This table covers 12 films with (010) faces. It shows the electron affinity and band gap of each. The values were computed with HSE06@PBE, using GPAW. A separate relaxation with PBEsol gave the crystal structures.

```
crystal         crystal structure                    film  electron affinity (eV)  band gap (eV)
KCSN(010)                       –  13 Å, S at the surface                    1.35          5.292
Na2LiN3O6(010)               Imm2                  10.3 Å                    2.13          4.348
TeO2(010)              P2_12_12_1                   9.9 Å                    2.35          4.141
BaS2(010)                    C2/c                   4.7 Å                    2.79          3.075
SiGe5(010)                   Imm2         6.0 Å, H-capped                    3.06          1.982
Nb2O5(010)                   Pmmn                   6.4 Å                    3.26          3.705
CaCdS2O8(010)                Amm2                  10.4 Å                    3.34          5.570
AlInP2(010)                    Cm                   4.0 Å                    3.40          2.864
Ga4Sb2AsP(010)                 Cm                   4.1 Å                    3.50          1.882
CaZrS3(010)                  Pnma                   5.5 Å                    3.80          2.915
GaAgTeSe(010)                  Cc                   8.6 Å                    3.80          2.084
Al3AsP2(010)                 Imm2                  11.7 Å                    4.22          1.726
```

Of all crystals here, Al3AsP2(010) has the largest electron affinity. Its value is 4.22 eV. The smallest electron affinity is that of KCSN(010), at 1.35 eV. Crystals with a larger band gap mostly have a smaller electron affinity. This is a tendency, not a strict rule. An exception: CaCdS2O8(010) has a band gap of 5.570 eV, above the 4.141 eV of TeO2(010). Its electron affinity, 3.34 eV, is larger than the 2.35 eV of TeO2(010). CaZrS3(010) and SiGe5(010) likewise go against the tendency. The band gap of CaZrS3(010) (2.915 eV) is larger than that of SiGe5(010) (1.982 eV). Even so, the electron affinity of CaZrS3(010) (3.80 eV) is larger than that of SiGe5(010) (3.06 eV). The mean electron affinity is 3.71 eV for the 3 crystals that contain phosphorus. It is 2.88 eV for the others.